### Elastic constant C12, electronic permittivity and static permittivity of crystals that contain zinc

For 7 crystals that contain zinc, the elastic constant C12, electronic permittivity and static permittivity were calculated at the PBE level in VASP. The results are tabulated below.

```
crystal           C12 (GPa)  electronic relative permittivity  static relative permittivity
ZnAl2O4 (spinel)      146.2                               3.5                           9.3
MgZnO2 (P3m1)         100.4                               3.8                           7.9
Zn2GeSnO6 (R3)        142.1                               4.7                          17.4
ZnBeS2 (P-4m2)         30.2                               5.6                           8.5
ZnS (P6_3mc)           52.1                               5.9                           9.3
Zn2CdS3 (P3m1)         42.5                               6.1                           9.9
Zn2SeS (P-4m2)         28.6                               6.6                          10.1
```

The elastic constant C12 was highest for ZnAl2O4 (146.2 GPa) and lowest for Zn2SeS (28.6 GPa). Crystals with a higher elastic constant C12 generally had a lower electronic permittivity. Against the tendency, Zn2GeSnO6 shows a higher elastic constant C12 than MgZnO2 (142.1 GPa vs. 100.4 GPa), while its electronic permittivity is higher (4.7 vs. 3.8). Of the entries, 4 contain sulfur. Their mean elastic constant C12 was 38.4 GPa, against 129.6 GPa for the others.